The following table collects the ionisation energy, electron affinity and minimum direct gap for 13 single layers. Every entry comes from a calculation with HSEsol in VASP. The atomic positions and cell shapes were taken from a relaxation with r2SCAN.

```
crystal  ionisation energy (eV)  electron affinity (eV)  minimum direct gap (eV)
ScTeCl                     7.61                   4.668                     3.02
SnO2                       9.65                   5.186                     5.05
SnSe2                      6.64                   5.170                     1.82
SnS2                       7.43                   5.015                     2.69
WSe2                       5.60                   3.618                     1.98
ScCl3                      9.15                   3.731                     5.42
HfSnS4                     7.28                   6.149                     1.83
HfSnSe4                    6.45                   6.205                     1.01
WS2                        6.18                   3.897                     2.28
HfSe2                      6.18                   4.850                     2.24
AlClO                      8.90                   1.450                     7.63
ZrS2                       7.08                   5.072                     2.56
HfO2                       9.10                   2.609                     6.72
```

Of all the crystals listed, HfSnSe4 has the largest electron affinity, 6.205 eV, while AlClO has the smallest, 1.450 eV. Here the two properties run against each other: where the electron affinity is larger, the minimum direct gap is usually smaller. Compare SnO2 and WSe2. SnO2 has the larger electron affinity, 5.186 eV against 3.618 eV. But its minimum direct gap, 5.05 eV, is larger than the 1.98 eV of WSe2.